For 9 films with (11-20) faces, the electron affinity, minimum direct gap and ionisation energy given here were calculated with PBE+D3, using VASP 6.6.1. The crystal structures had been relaxed with PBEsol before these calculations.

| crystal | crystal structure | film | electron affinity (eV) | minimum direct gap (eV) | ionisation energy (eV) |
|---|---|---|---|---|---|
| K5Br2Cl3(11-20) | R-3m | 9.0 Å | 1.54 | 4.125 | 5.66 |
| Al2O3(11-20) | R3m | 9.0 Å | 3.32 | 3.489 | 6.68 |
| Al3As2P(11-20) | P3m1 | 4.0 Å | 3.74 | 2.201 | 5.74 |
| HgZnTe2(11-20) | R3m | 4.4 Å | 3.48 | 1.748 | 5.16 |
| GaAlN2(11-20) | P3m1 | 4.7 Å | 3.83 | 1.613 | 5.45 |
| AlAgS2(11-20) | P3m1 | 15.7 Å | 4.14 | 1.606 | 5.75 |
| MgZnHgTe3(11-20) | P3m1 | 9.0 Å | 3.80 | 1.455 | 5.26 |
| In2AsP(11-20) | R3m | 8.5 Å | 3.94 | 1.098 | 5.04 |
| Si2PbC3(11-20) | P3m1 | 9.9 Å | 3.76 | 0.527 | 4.22 |

The minimum direct gap and the electron affinity tend to move in opposite directions: a larger minimum direct gap usually comes with a smaller electron affinity. AlAgS2(11-20) goes against this trend. Its minimum direct gap is larger than that of Si2PbC3(11-20), 1.606 eV against 0.527 eV. Yet its electron affinity is larger, 4.14 eV against 3.76 eV.